We report calculated lattice parameter c and mean nearest-neighbour distance for 6 crystals of space group C2/m that contain nitrogen. Calculations used HSE06 in VASP 6.6.1.

| crystal | c (Å) | mean nearest-neighbour distance (Å) |
|---|---|---|
| LiN3 | 4.9046 | 1.425 |
| Ca2HgC3N6 | 5.3649 | 1.534 |
| CdHg2C3N6 | 5.2803 | 1.525 |
| Sc5GaN6 | 5.4613 | 2.219 |
| Cd2HgC3N6 | 5.2742 | 1.521 |
| Mg2HgC3N6 | 5.1330 | 1.488 |

Among the listed crystals, mean nearest-neighbour distance is largest for Sc5GaN6 (2.219 Å) and smallest for LiN3 (1.425 Å). The order of the crystals by lattice parameter c matches their order by mean nearest-neighbour distance in every position.